# Density of states near the Fermi level and change in volume per atom for a set of point defects in crystals that contain tin

The values below are calculated, not measured. They give the density of states near the Fermi level and change in volume per atom of 8 point defects in crystals that contain tin, from PBEsol runs in the unnamed plane-wave code.

| crystal | crystal structure | defect | DOS within 0.4 eV of the Fermi level (states/eV per atom) | change in volume (%) |
|---|---|---|---|---|
| GeSn | C2/m | 16.7% Si, +4.5% biaxial strain in the (010) plane | 0.43 | -1.761 |
| Si3Sn | Cm | B-doped, cell of 24 atoms | 0.11 | -3.580 |
| NbSn2 | Fddd | 4.17% Sb | 0.52 | -0.134 |
| Si9GeSnC | Cm | 5.56% Co | 0.23 | -6.303 |
| Si2GeSnC2 | P3m1 | In-doped, cell of 36 atoms | 0.17 | 1.206 |
| Cu3Sn | P6_3/mmc | Ag-doped, cell of 24 atoms | 0.26 | 1.909 |
| Cu3Ag3Sn2 | Pm | Mg-doped, cell of 32 atoms | 0.24 | 0.453 |
| ZrHfSn | P-62m | Nb-doped, cell of 27 atoms | 0.57 | -0.623 |

For these crystals, the change in volume per atom and the density of states near the Fermi level do not seem to be related. Of all crystals here, Nb-doped ZrHfSn has the highest density of states near the Fermi level. Its value is 0.57 states/eV per atom. The lowest density of states near the Fermi level belongs to B-doped Si3Sn, with 0.11 states/eV per atom. Of the crystals here, 3 contain silicon. For them the mean density of states near the Fermi level is 0.17 states/eV per atom, against 0.40 states/eV per atom for the others.